Results for crystals that contain germanium: volume per atom and minimum direct gap

This table holds calculated volume per atom and minimum direct gap for 14 crystals that contain germanium. The calculations used optB88-vdW and were run in VASP.

| crystal | structure | volume per atom (Å³) | minimum direct gap (eV) |
|---|---|---|---|
| GeBi3SbSe7 | P3m1 | 28.06 | 0.238 |
| GeBi3SbTe7 | P3m1 | 33.76 | 0.377 |
| Ge5SnTeSe5 | P3m1 | 25.29 | 0.504 |
| Si3Ge5 | P-43m | 22.68 | 0.523 |
| GeBi3SbS7 | P3m1 | 25.19 | 0.577 |
| YInGe2Te5 | P3m1 | 30.93 | 0.704 |
| Si3Ge | R3m | 21.12 | 1.071 |
| SiGe | Cm | 21.90 | 1.090 |
| GeSiC2 | R3m | 11.95 | 2.143 |
| GeC5 | P3m1 | 7.90 | 2.430 |
| MgGeO3 | Cmcm | 9.45 | 2.487 |
| GeC | wurtzite | 12.47 | 2.640 |
| GeO2 | P4_12_12 | 14.39 | 2.924 |
| Hf3GeO8 | P-43m | 10.72 | 4.371 |

GeBi3SbTe7 and GeC5 mark the two ends of the volume per atom range. The value is 33.76 Å³ for GeBi3SbTe7 and 7.90 Å³ for GeC5. A larger volume per atom tends to go with a smaller minimum direct gap. This is a tendency, not a strict rule. Compare GeO2 with GeC5. The volume per atom is 14.39 Å³ for GeO2 and 7.90 Å³ for GeC5. The minimum direct gap is 2.924 eV for GeO2 and 2.430 eV for GeC5, so GeO2 has the larger minimum direct gap despite its larger volume per atom. Consider GeBi3SbS7 25.19 Å³, GeBi3SbSe7 28.06 Å³, GeBi3SbTe7 33.76 Å³. Only one element differs, moving down a group, and the volume per atom rises throughout. Splitting the table, the 3 crystals that contain tellurium average 29.99 Å³ in volume per atom. The others average 16.89 Å³.